## Calculated values of substitution energy and maximum gap near the Fermi level across point defects in crystals that contain lead

For 6 point defects in crystals that contain lead, we calculated the substitution energy and maximum gap near the Fermi level with rev-vdW-DF2, using Quantum ESPRESSO, and the results are collected in the table below.

| crystal | crystal structure | defect | substitution energy (eV) | max. gap near the Fermi level (eV) |
|---|---|---|---|---|
| PbSe | Cmcm | Bi-doped, cell of 24 atoms | 2.023 | 0.34 |
| Sn2PbO3 | P4/nmm | Bi-doped, cell of 24 atoms | 1.424 | 0.30 |
| PbSb2Te4 | R-3m | P-doped, cell of 28 atoms | 0.979 | 0.36 |
| SnPbTe2 | Amm2 | Al-doped, cell of 24 atoms | 0.437 | 0.34 |
| ZnPbS2 | P6_3mc | Ga-doped, cell of 32 atoms | 0.214 | 0.62 |
| PbO | P4/nmm | Sn-doped, cell of 32 atoms | -0.466 | 1.22 |

As a rule, though not without exceptions, a larger maximum gap near the Fermi level goes along with a lower substitution energy in this set. Compare Bi-doped PbSe with Bi-doped Sn2PbO3. The maximum gap near the Fermi level is larger for Bi-doped PbSe (0.34 eV against 0.30 eV), but the substitution energy of Bi-doped PbSe is higher (2.023 eV against 1.424 eV). Of all the entries, Bi-doped PbSe reaches the highest substitution energy, 2.023 eV, whereas Sn-doped PbO shows the lowest, -0.466 eV.